**Maximum atomic spin moments of crystals that contain manganese**

For 12 crystals that contain manganese, maximum atomic spin moments were computed at the PBEsol level with GPAW, as listed below. Mean atomic mass needs no calculation. The formula fixes it.

\begin{tabular}{lrrr}
\hline
crystal & structure & max. spin moment of an atom (μB) & mean atomic mass (u) \\
\hline
NaMnH4 & Cmmm & 2.77 & 14 \\
V3Mn3Pb2 & P-6m2 & 1.21 & 92 \\
Y3MnB7 & Cmcm & 0.28 & 36 \\
Mn2FeNi4Pd & P-4m2 & 3.06 & 63 \\
Ca2ZrMnBi4 & P-4m2 & 3.35 & 133 \\
MnFe2Ni5Pt4 & Pmm2 & 3.35 & 103 \\
BaMnWSnO6 & F-43m & 4.00 & 59 \\
Sr2Mn2O5 & Pbam & 3.44 & 41 \\
CeMnAsO & P4/nmm & 1.77 & 71 \\
Ca3MnO4 & P4/mmm & 4.33 & 30 \\
Na6Mn2AsPC2O14 & Pm & 4.36 & 23 \\
MnZnTe2 & R3m & 4.13 & 94 \\
\hline
\end{tabular}

The mean atomic mass and the maximum atomic spin moment do not follow each other in any clear way here. Na6Mn2AsPC2O14 has the largest maximum atomic spin moment in the table, 4.36 μB, and Y3MnB7 the smallest, 0.28 μB.